### The volume per atom, density and formation energy of some crystals of space group P6_3/mmc

The table lists the volume per atom, density and formation energy of 6 crystals of space group P6_3/mmc. All values were calculated with MACE-MPA-0 in MACE.

```
crystal  volume per atom (Å³)  density (g/cm³)  formation energy (eV/atom)
TiMn2                   12.68              6.9                      −0.341
Ti2AlC                  13.85              4.0                      −0.739
HfMn2                   14.20             11.2                      −0.311
ZrMn2                   14.54              7.7                      −0.232
Ti3Ga                   16.41              5.4                      −0.329
GdAs                    31.51              6.1                      −1.275
```

In most cases, a higher density goes with a higher formation energy. There may be exceptions. An exception is TiMn2. Its density is higher than that of Ti3Ga, at 6.9 g/cm³ against 5.4 g/cm³. Its formation energy is lower, though, at −0.341 eV/atom against −0.329 eV/atom.